# Lattice parameter a, maximum zone-centre phonon frequency without LO shift and density for a set of crystals of space group P-3m1 that contain sulfur

Given: the lattice parameter a, maximum zone-centre phonon frequency without LO shift and density of 7 crystals of space group P-3m1 that contain sulfur, as calculated with SevenNet-0+D3(BJ) in SevenNet 0.13.0.

```
crystal   a (Å)  max. phonon at Γ, no LO shift (cm⁻¹)  density (g/cm³)
W2SeS3     3.19                                   404            8.293
WTeS       3.30                                   352            9.378
Zr2TiVS8   3.49                                   350            3.837
ZrTiS4     3.52                                   337            3.716
TiSnS4     3.54                                   337            4.032
Hf3Se2S4   3.64                                   331            6.827
In2SeS     3.95                                   280            5.054
```

As a tendency, the maximum zone-centre phonon frequency without LO shift is lower where the lattice parameter a is larger. The highest maximum zone-centre phonon frequency without LO shift belongs to W2SeS3, at 404 cm⁻¹, and the lowest maximum zone-centre phonon frequency without LO shift to In2SeS, at 280 cm⁻¹.